# Substitution energy and change in volume per atom in point defects in crystals that contain strontium

Listed are 8 point defects in crystals that contain strontium with their substitution energy and change in volume per atom, as calculated with PBE in Quantum ESPRESSO 7.5.

```
crystal     crystal structure                      defect  substitution energy (eV)  change in volume (%)
Sr3Ti2SnO9             P4/mmm   F-doped, cell of 30 atoms                      -0.3                  1.38
Sr2HfTiO6                I4/m   K-doped, cell of 30 atoms                       4.3                  0.82
SrTiO3       cubic perovskite  Bi-doped, cell of 40 atoms                       8.8                  4.53
SrIr2             cubic Laves  Au-doped, cell of 24 atoms                      -0.7                  1.08
Sr2BrN                   R-3m   O-doped, cell of 28 atoms                      -2.8                 -1.06
Sr2GaIn2Pb               P3m1  Al-doped, cell of 24 atoms                       0.3                 -2.31
Sr3PbO                  Pm-3m   F-doped, cell of 35 atoms                       0.6                  1.21
Sr2ZrTiO6                I4/m  Ni-doped, cell of 40 atoms                       7.9                 -1.32
```

Bi-doped SrTiO3 has the largest change in volume per atom in the table, at 4.53 %, and Al-doped Sr2GaIn2Pb the smallest, at -2.31 %. The table shows no clear relation between substitution energy and change in volume per atom. For the 5 crystals that contain oxygen, the mean change in volume per atom is 1.32 %, against -0.76 % for the others. Each defect is neutral, and its energy assumes that atoms are exchanged with the pure elements.